Calculated surface energy and mean nearest-neighbour distance for films that contain carbon

This table gathers calculated surface energy and mean nearest-neighbour distance for 14 films that contain carbon. The calculations were done in UPET with PET-OMat-S.

```
crystal           crystal structure    film  surface energy (J/m²)  mean nearest-neighbour distance (Å)
SiGe3SnPb2C(010)               Amm2  20.7 Å                  0.627                               2.3800
Si2GeC(100)                  Pmn2_1  10.1 Å                  0.966                               2.0067
TaNbVC3(010)                   Imm2   8.7 Å                  1.063                               2.1096
HfSiC2(11-20)                P6_3mc   8.4 Å                  1.347                               1.9209
TaSi2SnC2(11-20)               P3m1   7.8 Å                  1.575                               2.0303
SiSnC2(11-20)                   R3m  10.0 Å                  1.746                               1.9264
SiC2(11-20)                   P-3m1   8.7 Å                  1.824                               1.6062
Hf4Al2CN(11-20)               P-3m1   4.8 Å                  2.054                               2.3025
Si3SnC4(11-20)                 P3m1   4.8 Å                  2.088                               1.8591
Ti8CN3(100)                    Cmmm  10.4 Å                  2.128                               2.0630
YCoC2(010)                     Amm2  11.3 Å                  2.284                               1.8090
Hf2CrCN2(11-20)                P3m1   7.9 Å                  2.554                               2.0513
Ta2GaC(10-10)              P6_3/mmc  13.4 Å                  2.721                               2.3081
HfC(110)                  rock salt   6.6 Å                  3.278                               2.1652
```

Of the crystals in the table, HfC(110) has the highest surface energy, at 3.278 J/m², and SiGe3SnPb2C(010) has the lowest surface energy, at 0.627 J/m². We see no clear link between the mean nearest-neighbour distance and the surface energy among these crystals. The mean surface energy is 1.453 J/m² for the 7 crystals that contain silicon and 2.297 J/m² for those that do not.